Table of longitudinal speed of sound, band gap and shear modulus for crystals of space group I-4

For 12 crystals of space group I-4, the table gives the longitudinal speed of sound, band gap and shear modulus as calculated in the unnamed plane-wave code at the PBEsol level.

| crystal | longitudinal speed of sound (km/s) | band gap (eV) | shear modulus (GPa) |
|---|---|---|---|
| ZnCuAgGeS4 | 5.0 | 0.308 | 27.51 |
| CuAgHgSnSe4 | 3.5 | 0.000 | 16.88 |
| TlCu2BSe4 | 4.1 | 0.000 | 27.65 |
| GaCu2BSe4 | 4.9 | 0.912 | 38.93 |
| GaCuHg2S4 | 4.0 | 0.000 | 24.21 |
| Ga4SiGeS2 | 5.1 | 1.033 | 35.86 |
| SiGe5N8 | 8.0 | 2.209 | 106.42 |
| Ag2AsPN4 | 6.1 | 1.155 | 60.77 |
| InCu2BSe4 | 4.5 | 0.569 | 31.50 |
| AlCu2BSe4 | 5.1 | 1.379 | 38.22 |
| MgCdSi2As4 | 4.9 | 1.113 | 29.67 |
| Na2AlGaS4 | 4.5 | 3.048 | 11.42 |

SiGe5N8 has the highest longitudinal speed of sound in the table, 8.0 km/s, and CuAgHgSnSe4 has the lowest longitudinal speed of sound, 3.5 km/s. Crystals with a higher shear modulus mostly have a higher longitudinal speed of sound as well. InCu2BSe4 and ZnCuAgGeS4 go against this tendency. InCu2BSe4 has the higher shear modulus (31.50 GPa against 27.51 GPa), yet its longitudinal speed of sound is lower: 4.5 km/s against 5.0 km/s. Also compare GaCu2BSe4 with Ga4SiGeS2. Although the shear modulus of GaCu2BSe4 is higher (38.93 GPa versus 35.86 GPa), its longitudinal speed of sound is lower (4.9 km/s versus 5.1 km/s). The 3 crystals that contain germanium have a mean longitudinal speed of sound of 6.0 km/s, the others a mean of 4.6 km/s. In the series AlCu2BSe4 5.1 km/s, GaCu2BSe4 4.9 km/s, InCu2BSe4 4.5 km/s, TlCu2BSe4 4.1 km/s, one element moves down its group and the longitudinal speed of sound falls at each step.

These results say nothing about whether each crystal can actually be made, and some are known only from calculations.